## Calculated lattice parameter a, bulk modulus and minimum optical phonon frequency for crystals of space group F-43m that contain scandium

The table lists 9 crystals of space group F-43m that contain scandium. For each, it gives the lattice parameter a, bulk modulus and minimum optical phonon frequency. All values were calculated with SevenNet-0 in SevenNet.

| crystal | a (Å) | bulk modulus (GPa) | min. optical phonon at Γ (cm⁻¹) |
|---|---|---|---|
| MgSc2N2F2 | 9.16 | 96 | 74 |
| ScHfCo4 | 6.86 | 153 | 91 |
| ScZrCo4 | 6.88 | 147 | 105 |
| Sc4ZnCdO8 | 8.97 | 139 | 120 |
| MgSc4ZnO8 | 8.82 | 140 | 118 |
| NaMg4Sc | 8.49 | 36 | 92 |
| ScTiCo4 | 6.75 | 162 | 106 |
| LiScRhSb | 6.46 | 115 | 119 |
| ScNbFe4 | 6.87 | 166 | 105 |

Compare the lattice parameter a with the minimum optical phonon frequency. No clear pattern appears. Among these crystals, Sc4ZnCdO8 has the highest minimum optical phonon frequency. MgSc2N2F2 has the lowest one. One element moves down its group in ScTiCo4 106 cm⁻¹, ScZrCo4 105 cm⁻¹, ScHfCo4 91 cm⁻¹. Each step lowers the minimum optical phonon frequency.